The table lists mean nearest-neighbour distance, density and band gap for 11 crystals that contain bromine, calculated with r2SCAN+D3(BJ) in GPAW.

```
crystal    structure  mean nearest-neighbour distance (Å)  density (g/cm³)  band gap (eV)
AuBr       rock salt                                2.863             9.79            0.0
HgBr2           R-3m                                2.834             6.67            2.1
SnBr4          P-43m                                2.454             4.01            2.4
BrF3          Cmc2_1                                1.857             3.62            2.6
HfBr4          P-43m                                2.450             4.44            4.3
KBr        rock salt                                3.268             2.83            5.2
SnAsBr          P3m1                                2.757             5.33            0.6
Au2BrCl       P4/mmm                                2.960            10.23            0.0
NbBr4           C2/m                                2.534             4.74            1.1
SnSbBr          P3m1                                2.935             5.52            0.0
K2SrH2Br2     P4/mmm                                2.818             2.48            3.4
```

As a rule, though not without exceptions, a crystal with a larger band gap has a lower density. HgBr2 and SnAsBr run against this: HgBr2 has the larger band gap (2.1 eV against 0.6 eV), yet its density is higher, 6.67 g/cm³ against 5.33 g/cm³.